## Ionisation energy and electron affinity across films with (11-20) faces

Logged here are 11 films with (11-20) faces with their ionisation energy and electron affinity, computed at the r2SCAN level using VASP. These runs used structures relaxed previously with PBE.

| crystal | crystal structure | film | ionisation energy (eV) | electron affinity (eV) |
|---|---|---|---|---|
| AlBSbAs(11-20) | R3m | 3.9 Å | 5.42 | 4.02 |
| Ga5As4P(11-20) | R3m | 8.1 Å | 5.29 | 3.92 |
| NaSbSeS(11-20) | R3m | 10.2 Å | 4.85 | 3.59 |
| HgCdSe2(11-20) | P3m1 | 4.4 Å | 5.96 | 3.94 |
| SrSb2O6(11-20) | P-31m | 10.7 Å | 7.48 | 5.03 |
| SnPb4Se5(11-20) | R-3m | 8.7 Å | 4.75 | 3.59 |
| Al4InSb5(11-20) | R3m | 4.5 Å | 5.30 | 3.67 |
| MgZnO2(11-20) | R3m | 8.2 Å | 5.78 | 3.42 |
| GaIn2SbP2(11-20) | P3m1 | 4.3 Å | 5.47 | 3.64 |
| Al3GaPN3(11-20) | P3m1 | 8.3 Å | 4.72 | 3.76 |
| GeTe(11-20) | R3m | 4.2 Å | 4.74 | 4.09 |

No obvious pattern links the electron affinity of these crystals to their ionisation energy.